The values of formation energy and volume per atom in this table are calculated, not measured. They come from r2SCAN runs in GPAW for 7 crystals of three elements. The mean atomic mass is not a calculated result. It follows from the formula.

```json
[
  {"crystal": "CoSnO3", "structure": "R-3", "mean atomic mass (u)": 45.13, "formation energy (eV/atom)": -1.516, "volume per atom (Å³)": 11.33},
  {"crystal": "TiTaSi4", "structure": "C2/m", "mean atomic mass (u)": 56.86, "formation energy (eV/atom)": -0.402, "volume per atom (Å³)": 14.59},
  {"crystal": "Cu2SnS3", "structure": "Cc", "mean atomic mass (u)": 57.00, "formation energy (eV/atom)": -0.442, "volume per atom (Å³)": 20.08},
  {"crystal": "LiSbS2", "structure": "C2/c", "mean atomic mass (u)": 48.21, "formation energy (eV/atom)": -0.797, "volume per atom (Å³)": 21.42},
  {"crystal": "Ag3PS4", "structure": "I-42m", "mean atomic mass (u)": 60.35, "formation energy (eV/atom)": -0.260, "volume per atom (Å³)": 21.81},
  {"crystal": "Y3PbC", "structure": "Pm-3m", "mean atomic mass (u)": 97.19, "formation energy (eV/atom)": -0.776, "volume per atom (Å³)": 23.58},
  {"crystal": "Ge3PbTe4", "structure": "Pm-3m", "mean atomic mass (u)": 116.94, "formation energy (eV/atom)": -0.064, "volume per atom (Å³)": 28.79}
]
```

- Sorting by mean atomic mass roughly sorts by volume per atom in the same direction. The match is not exact.
- TiTaSi4 and LiSbS2 do not fit the tendency. The mean atomic mass is 56.86 u for TiTaSi4 and 48.21 u for LiSbS2. The volume per atom is 14.59 Å³ for TiTaSi4 and 21.42 Å³ for LiSbS2, so the volume per atom of TiTaSi4 is smaller.
- The largest volume per atom here is 28.79 Å³, for Ge3PbTe4. The smallest is 11.33 Å³, for CoSnO3.